I calculated the minimum direct gaps of 9 crystals that contain selenium with LDA, using Quantum ESPRESSO 7.5, and the values are collected below. The calculations start from structures previously relaxed with PBE+D3(BJ). The mean atomic mass is not a calculated result but follows from the formula.

| crystal | minimum direct gap (eV) | mean atomic mass (u) |
|---|---|---|
| In4Te2SeS (Pm) | 0.2 | 103.2 |
| TaVSe5 (Pm) | 0.4 | 89.5 |
| ZrHf3Se4S4 (P3m1) | 0.6 | 89.2 |
| HfSn4Se2S8 (P3m1) | 1.0 | 71.2 |
| ZrSeS (P3m1) | 1.1 | 67.4 |
| Pt2Sn2SeS7 (P3m1) | 1.1 | 77.6 |
| W4Se3S5 (P3m1) | 1.2 | 94.4 |
| Al4Se3S (P3m1) | 2.0 | 47.1 |
| Al2SeS (P-3m1) | 2.3 | 41.2 |

Crystals with a larger minimum direct gap mostly have a lower mean atomic mass. This does not hold for W4Se3S5 and HfSn4Se2S8. With 1.2 eV against 1.0 eV, W4Se3S5 has the larger minimum direct gap, yet its mean atomic mass is higher: 94.4 u against 71.2 u. Of all entries, Al2SeS shows the largest minimum direct gap, at 2.3 eV, while the smallest minimum direct gap belongs to In4Te2SeS, at 0.2 eV.